The following table gives calculated values of change in volume per atom and maximum atomic spin moment for 10 point defects in crystals that contain zinc. All values were obtained with PBEsol in VASP 6.6.1.

```
crystal     crystal structure                                             defect  change in volume (%)  max. spin moment of an atom (μB)
Ba2ZnWO6                Fm-3m                         Ta-doped, cell of 40 atoms                  0.21                             0.075
Zn2SiO4                 I-42d                         Ga-doped, cell of 28 atoms                  2.19                             0.104
ZnS                  wurtzite                                           5.56% Sb                  2.68                             0.233
Mg2ZnO3                I4/mmm  6.67% N, +0.75% biaxial strain in the (001) plane                  0.56                             0.271
Zn3MoN4                Pmn2_1                          O-doped, cell of 32 atoms                  0.43                             0.302
ScZnInO4                  R3m                          N-doped, cell of 28 atoms                  0.19                             0.466
ZnSiO3                    R3m                                            8.33% N                  0.07                             0.466
Zn3CdO4                  Amm2                                           16.7% Cu                 -0.35                             0.557
MgZnO2                     Cm                                           16.7% Cu                 -0.28                             0.572
Cu2ZnSnSe4                I-4                          V-doped, cell of 32 atoms                 -1.99                             1.262
```

ZnS with 5.56% Sb stands at the upper end of the range, with a change in volume per atom of 2.68 %, and V-doped Cu2ZnSnSe4 at the lower end, with -1.99 %. Crystals with a larger maximum atomic spin moment tend, on the whole, to have a smaller change in volume per atom. ZnS with 5.56% Sb departs from this tendency. Its maximum atomic spin moment is larger than that of Ta-doped Ba2ZnWO6 (0.233 μB against 0.075 μB), yet its change in volume per atom is larger (2.68 % against 0.21 %).